**Calculated Young's modulus, maximum zone-centre phonon frequency without LO shift and lattice parameter a of crystals of space group Fm-3m**

Below are calculated Young's modulus, maximum zone-centre phonon frequency without LO shift and lattice parameter a for 7 crystals of space group Fm-3m. The values come from vdW-DF2 calculations run in SIESTA.

```
crystal   Young's modulus (GPa)  max. phonon at Γ, no LO shift (cm⁻¹)   a (Å)
Li3Cd                     20.70                                358.51  6.6074
Li3Zn                     21.74                                378.98  6.3376
Li3Ag                     24.60                                363.51  6.4506
Li3Au                     34.85                                370.58  6.3330
RbKCd2F6                  62.53                                483.27  9.0390
RbKCa2F6                  69.30                                470.15  9.0371
RbKMg2F6                 109.54                                456.02  8.2614
```

RbKMg2F6 marks the upper end of the Young's modulus range with 109.54 GPa, and Li3Cd the lower end with 20.70 GPa. A higher maximum zone-centre phonon frequency without LO shift mostly goes with a higher Young's modulus. Compare RbKCd2F6 and RbKMg2F6: maximum zone-centre phonon frequency without LO shift 483.27 cm⁻¹ and 456.02 cm⁻¹, Young's modulus 62.53 GPa and 109.54 GPa. Despite the higher maximum zone-centre phonon frequency without LO shift, RbKCd2F6 has the lower Young's modulus. The mean Young's modulus is 80.46 GPa for the 3 crystals that contain potassium and 25.47 GPa for all others.